### Density and mean nearest-neighbour distance of crystals that contain nitrogen

For 17 crystals that contain nitrogen, the density and mean nearest-neighbour distance were calculated with PBEsol, using VASP. The results are given in the following table. Values of the mean atomic mass were taken from the chemical formula and did not come from the calculations.

| crystal | mean atomic mass (u) | density (g/cm³) | mean nearest-neighbour distance (Å) |
|---|---|---|---|
| La3Ni2B2N3 (I4/mmm) | 59.8 | 7.3 | 2.02 |
| Y3Sc4InN8 (Pmmm) | 42.1 | 5.5 | 2.32 |
| YInN2 (R-3m) | 57.9 | 7.2 | 2.37 |
| Li12CrMoN8 (P-4m2) | 15.6 | 2.8 | 1.93 |
| MgGeN2 (P2_1/c) | 31.2 | 4.2 | 1.91 |
| Hf8Al4CN3 (P-3m1) | 99.4 | 10.6 | 2.40 |
| Al3AsPN (Cm) | 33.5 | 3.2 | 2.11 |
| Y2MoN2O2 (P-6m2) | 47.7 | 5.9 | 2.15 |
| Mg2SiGeN4 (Pc) | 25.7 | 3.8 | 1.86 |
| Lu2BiN (P4/nmm) | 143.2 | 11.2 | 2.43 |
| ScAl3N4 (Amm2) | 22.7 | 3.2 | 1.90 |
| K2SrNiN6O12 (Fm-3) | 22.8 | 3.0 | 1.52 |
| ZrHf2Nb2N5 (R3m) | 70.4 | 10.6 | 2.22 |
| Zr2WMoN4 (Cm) | 64.8 | 9.9 | 2.19 |
| Nb5V2C3N4 (Imm2) | 47.0 | 7.7 | 2.12 |
| AlGa3Sb4N8 (P3m1) | 52.2 | 5.8 | 2.03 |
| Sc2AlGa3N6 (Cm) | 34.2 | 4.7 | 1.95 |

Of the crystals in the table, Lu2BiN had the largest mean nearest-neighbour distance, at 2.43 Å, and K2SrNiN6O12 the smallest, at 1.52 Å. On the whole, the mean nearest-neighbour distance increased with the mean atomic mass, so that crystals with a higher mean atomic mass mostly had a larger mean nearest-neighbour distance. A comparison of La3Ni2B2N3 and Y3Sc4InN8 gave a contrary result: La3Ni2B2N3 had a higher mean atomic mass (59.8 u, against 42.1 u for Y3Sc4InN8), but its mean nearest-neighbour distance was smaller (2.02 Å, against 2.32 Å).